Volume per atom, minimum direct gap and density of crystals of space group Cmcm

For 18 crystals of space group Cmcm, the table gives the volume per atom, minimum direct gap and density as r2SCAN+rVV10 calculations in the unnamed code yield them.

```
crystal   volume per atom (Å³)  minimum direct gap (eV)  density (g/cm³)
Pb3SO6                   17.50                    3.133              7.1
BaBiClO2                 21.51                    3.719              6.4
BaNiO2                   15.43                    0.800              6.1
MoO3                     12.27                    1.216              4.9
Si                       21.59                    0.737              2.2
Pb3TeO6                  19.97                    1.410              7.0
Pb3SeO6                  18.66                    2.431              7.1
NaY2CuS4                 21.28                    1.202              3.8
PbBiClO2                 19.26                    2.483              8.3
CsY2CuS4                 23.93                    1.236              4.4
PbSe                     28.41                    1.175              8.4
SrNiO2                   13.63                    0.772              5.4
PbS                      25.80                    1.459              7.7
MgS                      19.98                    3.822              2.3
KTaO3                    19.68                    4.608              4.5
SrBiClO2                 19.55                    3.997              6.2
PbTe                     33.78                    1.231              8.2
ZnS                      18.36                    2.674              4.4
```

Si has the smallest minimum direct gap of the set and KTaO3 the largest, with 0.737 eV and 4.608 eV. The minimum direct gap and the density show no clear relation in this table. The minimum direct gap hardly separates MoO3 from PbTe, at 1.216 eV and 1.231 eV, while the density does, at 4.9 g/cm³ and 8.2 g/cm³. The minimum direct gap drops step by step as one element descends its group: Pb3SO6 3.133 eV, Pb3SeO6 2.431 eV, Pb3TeO6 1.410 eV.